### Change in volume per atom, distance to the site's neighbours and substitution energy of zirconium-doped crystals

In this experiment 16 zirconium-doped crystals were calculated with r2SCAN in VASP, and their change in volume per atom, distance to the site's neighbours and substitution energy are set out below.

\begin{tabular}{lrrrrr}
\hline
crystal & crystal structure & defect & change in volume (\%) & mean distance to neighbours (Å) & substitution energy (eV) \\
\hline
GaN & wurtzite & Zr-doped, cell of 36 atoms & 3.11 & 2.0638 & 0.131 \\
TaVC & P-3m1 & Zr-doped, cell of 24 atoms & 3.02 & 2.2321 & 0.321 \\
Ti3TaSi4 & Pmmm & Zr-doped, cell of 32 atoms & 1.68 & 2.8676 & 0.125 \\
TiB2 & P6/mmm & Zr-doped, cell of 54 atoms & 1.29 & 2.4295 & 0.666 \\
TiTaC2 & P4/mmm & Zr-doped, cell of 32 atoms & 1.16 & 2.2529 & -0.148 \\
WMo2 & CdI2 type & Zr-doped, cell of 27 atoms & 1.12 & 2.7948 & -0.111 \\
HfNbC2 & R-3m & Zr-doped, cell of 28 atoms & 1.10 & 2.3028 & -0.650 \\
HfTa2Nb3N6 & Amm2 & Zr-doped, cell of 24 atoms & 1.00 & 2.2723 & -1.105 \\
TaNbP2 & C2 & Zr-doped, cell of 36 atoms & 0.82 & 2.5894 & -0.465 \\
TaC & rock salt & Zr-doped, cell of 54 atoms & 0.55 & 2.2830 & -0.904 \\
HfB2 & P6/mmm & Zr-doped, cell of 24 atoms & 0.54 & 2.5234 & 0.063 \\
HfTiS4 & Cmmm & Zr-doped, cell of 24 atoms & 0.46 & 2.5408 & 0.080 \\
HfTa2C3 & I4/mmm & Zr-doped, cell of 30 atoms & 0.33 & 2.2876 & 0.293 \\
LaYAl2O6 & R32 & Zr-doped, cell of 40 atoms & -0.21 & 2.2081 & 3.560 \\
Y3InN4 & R-3m & Zr-doped, cell of 32 atoms & -1.34 & 2.3073 & 0.215 \\
Y4As2S3 & P-6m2 & Zr-doped, cell of 27 atoms & -2.03 & 2.5744 & 1.607 \\
\hline
\end{tabular}

The substitution energy and the change in volume per atom show no evident connection here. The highest substitution energy belongs to Zr-doped LaYAl2O6 (3.560 eV) and the lowest to Zr-doped HfTa2Nb3N6 (−1.105 eV).